## Work function and mean nearest-neighbour distance of films that contain copper from calculation

For 8 films that contain copper, the work function and mean nearest-neighbour distance given below were calculated with AM05 using SIESTA 5.4.2.

| crystal | crystal structure | film | work function (eV) | mean nearest-neighbour distance (Å) |
|---|---|---|---|---|
| CuO(101) | – | 8 Å, O at the surface | 5.55 | 1.86 |
| Cu3SeO2(101) | – | 8 Å, Se at the surface | 5.08 | 1.98 |
| NiCu3(111) | Cu3Au type | 6.1 Å | 4.86 | 2.47 |
| Cu3Pt(111) | Cu3Au type | 4.2 Å | 5.08 | 2.53 |
| LiCu2Hg(0001) | – | 7 Å, Cu at the surface | 3.42 | 2.53 |
| NiCuSb2(10-10) | P-3m1 | 14.0 Å | 4.33 | 2.53 |
| CuPt(11-20) | – | 10 Å, Cu at the surface | 4.76 | 2.57 |
| InCu6Sn(0001) | – | 8 Å, In at the surface | 4.45 | 2.59 |

Comparing any two crystals, the one with the larger mean nearest-neighbour distance usually has the smaller work function. The tendency does not hold for CuPt(11-20) and LiCu2Hg(0001). Although CuPt(11-20) has the larger mean nearest-neighbour distance, 2.57 Å compared with 2.53 Å, its work function of 4.76 eV is larger than the 3.42 eV of LiCu2Hg(0001).